Gap between filled and empty levels and maximum atomic spin moment computed for a set of point defects in crystals that contain tellurium

For this entry we calculated the gap between filled and empty levels and maximum atomic spin moment of 7 point defects in crystals that contain tellurium, using HSEsol as implemented in VASP. The atomic positions and cell shapes used here were obtained earlier with r2SCAN.

```
crystal      crystal structure                               defect  gap between filled and empty levels (eV)  max. spin moment of an atom (μB)
MgHgTeSe                   R3m  Mg-on-Te antisite, cell of 28 atoms                                      0.00                               0.1
Mg3Cd3Te5Se               P3m1           Sb-doped, cell of 36 atoms                                      0.00                               0.2
ZnCdTe2                    R3m         Cd vacancy, cell of 27 atoms                                      0.03                               0.2
Cd2TeSe                 Pmn2_1                             12.5% Bi                                      0.27                               0.4
CrSiTe3                      –    Fe-doped, sheet, cell of 30 atoms                                      0.84                               3.4
GaInAg2Te4                 I-4           Ti-doped, cell of 40 atoms                                      1.10                               0.9
Cs2MnTe2                  Ibam     H interstitial, cell of 31 atoms                                      2.05                               4.4
```

If you sort by maximum atomic spin moment, you will see the gap between filled and empty levels climb along with it for most of the crystals, though not for every one. Take Fe-doped CrSiTe3 (maximum atomic spin moment 3.4 μB, gap between filled and empty levels 0.84 eV) and Ti-doped GaInAg2Te4 (maximum atomic spin moment 0.9 μB, gap between filled and empty levels 1.10 eV). The first has the larger maximum atomic spin moment, but its gap between filled and empty levels is smaller, which goes against the trend. Split the table in two: the 3 crystals that contain selenium average 0.09 eV in gap between filled and empty levels, and the rest average 1.00 eV.